We calculated the density, transverse speed of sound, Young's modulus and longitudinal speed of sound of 8 crystals of space group C222 with PET-OMAD-S, running UPET, and the values are set out in the table below.

```
crystal	density (g/cm³)	transverse speed of sound (km/s)	Young's modulus (GPa)	longitudinal speed of sound (km/s)
In6SbAsP4	5.127	2.259	68	4.2
Mg3Ag5	7.351	1.930	74	4.0
SrCa3Si8	2.921	3.646	96	6.2
Zr3TiO8	4.629	2.797	102	7.0
Si10SnC	3.027	4.242	137	7.4
TiTa2WSi4Ge4	9.373	3.424	270	5.8
Ti2WMoSi8	6.151	4.398	289	7.3
HfMo2Si6	7.091	4.103	292	6.9
```

Among the crystals of the table, HfMo2Si6 had the highest Young's modulus, at 292 GPa, and In6SbAsP4 the lowest, at 68 GPa. The transverse speed of sound and the Young's modulus went largely together: a higher transverse speed of sound usually came with a higher Young's modulus.

This did not hold for In6SbAsP4 and Mg3Ag5. The transverse speed of sound of In6SbAsP4 was higher (2.259 km/s against 1.930 km/s), while its Young's modulus was lower (68 GPa against 74 GPa). Splitting the table into the 5 crystals that contain silicon and the rest gave mean values of the Young's modulus of 217 GPa and 81 GPa, respectively.